Values of change in volume per atom and density of states near the Fermi level for 12 aluminium-doped crystals are given below. They were calculated with the unnamed code at the PBEsol level.

| crystal | crystal structure | defect | change in volume (%) | DOS within 0.4 eV of the Fermi level (states/eV per atom) |
|---|---|---|---|---|
| GaCuSe2 | P3m1 | Al-doped, cell of 36 atoms | -0.08 | 0.206 |
| WSiGe | I4mm | Al-doped, cell of 27 atoms | 0.50 | 0.214 |
| CoNi3Si4 | Pm | Al-doped, +2% biaxial strain in the (100) plane, cell of 32 atoms | 1.22 | 0.326 |
| Mg2Pt | I4/mcm | Al-doped, cell of 24 atoms | -0.94 | 0.327 |
| CaPd5Se | P4/mmm | Al-doped, cell of 28 atoms | -1.96 | 0.363 |
| TiSiGe | Fdd2 | Al-doped, cell of 36 atoms | 0.62 | 0.384 |
| TiGe2 | Fddd | Al-doped, cell of 36 atoms | 0.14 | 0.398 |
| ZrNi3 | P6_3/mmc | Al-doped, cell of 24 atoms | 1.87 | 0.484 |
| Nb5Si3 | P6_3/mcm | Al-doped, cell of 32 atoms | 0.62 | 0.675 |
| LaMn2Ge2 | I4/mmm | Al-doped, cell of 25 atoms | 0.64 | 0.716 |
| CoPt | P4/mmm | Al-doped, cell of 32 atoms | 0.52 | 1.124 |
| Th8Cd3Cu | P422 | Al-doped, cell of 24 atoms | -0.59 | 1.179 |

For these crystals, the change in volume per atom and the density of states near the Fermi level appear unrelated. Al-doped Th8Cd3Cu and Al-doped GaCuSe2 mark the two ends of the density of states near the Fermi level range. The value is 1.179 states/eV per atom for Al-doped Th8Cd3Cu and 0.206 states/eV per atom for Al-doped GaCuSe2.